**Volume per atom, basal-plane Drude plasma energy and product of resistivity and mean free path in crystals that contain silicon, computed values**

Here you find calculated volume per atom, basal-plane Drude plasma energy and product of resistivity and mean free path for 14 crystals that contain silicon. The method is r2SCAN, and the program is the unnamed code.

| crystal | volume per atom (Å³) | basal-plane Drude plasma energy (eV) | resistivity × mean free path (×10⁻¹⁶ Ω m²) |
|---|---|---|---|
| Y2Si (R-3m) | 30.19 | 2.58 | 25.238 |
| TaSi2C3 (P3m1) | 11.63 | 2.60 | 21.431 |
| Hf2Si (I4/mcm) | 18.53 | 2.78 | 20.790 |
| NbSi2C3 (P3m1) | 11.65 | 2.89 | 16.575 |
| WSi2C3 (P3m1) | 11.18 | 3.18 | 24.223 |
| WSi (WC type) | 14.83 | 3.56 | 18.000 |
| NbSiC2 (P3m1) | 12.25 | 3.78 | 10.849 |
| SrSi2 (I4_1/amd) | 22.78 | 3.89 | 25.614 |
| TiTaSi (P4/nmm) | 16.52 | 4.78 | 14.238 |
| RuMoSiC (P3m1) | 12.08 | 5.13 | 9.199 |
| CaPd2Si2 (I4/mmm) | 17.37 | 5.32 | 10.829 |
| CaNi2Si2 (I4/mmm) | 15.13 | 5.57 | 9.374 |
| MoSiC2 (P-4m2) | 11.74 | 5.62 | 7.959 |
| TaSi2 (I4/mmm) | 14.51 | 6.23 | 12.760 |

Crystals with a larger product of resistivity and mean free path tend to have a lower basal-plane Drude plasma energy. The trend is not strict. For SrSi2 the product of resistivity and mean free path is 25.614 ×10⁻¹⁶ Ω m², for Hf2Si it is 20.790 ×10⁻¹⁶ Ω m². So SrSi2 has the larger product of resistivity and mean free path. But the basal-plane Drude plasma energy of SrSi2 (3.89 eV) is higher than that of Hf2Si (2.78 eV). The product of resistivity and mean free path of NbSiC2 is 10.849 ×10⁻¹⁶ Ω m². That of CaPd2Si2 is 10.829 ×10⁻¹⁶ Ω m², almost the same. Still, their basal-plane Drude plasma energy values differ clearly: 3.78 eV and 5.32 eV. Of all crystals in the table, SrSi2 has the largest product of resistivity and mean free path (25.614 ×10⁻¹⁶ Ω m²). MoSiC2 has the smallest product of resistivity and mean free path (7.959 ×10⁻¹⁶ Ω m²).